**Results for crystals that contain nitrogen: densities of states near the Fermi level**

Computed values of the densities of states near the Fermi level are given for 9 crystals that contain nitrogen. We used PBEsol within Quantum ESPRESSO 7.5. Unlike the other columns, the mean atomic mass comes from the formula.

```
crystal   structure  mean atomic mass (u)  DOS within 0.2 eV of the Fermi level (states/eV per atom)
Hf3TiN4       Pm-3m                  79.9                                                       0.36
ZrNb3CN3         Pm                  53.0                                                       0.38
Zr2Ti3N5       R-3m                  39.6                                                       0.39
NbMo2CN2         Pm                  54.1                                                       0.42
ZrNb3N4       Pm-3m                  53.2                                                       0.47
TaWMoN3          R3                  83.8                                                       0.48
Ti3MoCN        Imm2                  44.3                                                       0.48
Ti2InN     P6_3/mmc                  56.1                                                       0.56
Fe2Ni2N        Cmmm                  48.6                                                       1.05
```

Among these crystals, the density of states near the Fermi level is highest for Fe2Ni2N (1.05 states/eV per atom). It is lowest for Hf3TiN4 (0.36 states/eV per atom). The table gives no clear link between the mean atomic mass and the density of states near the Fermi level.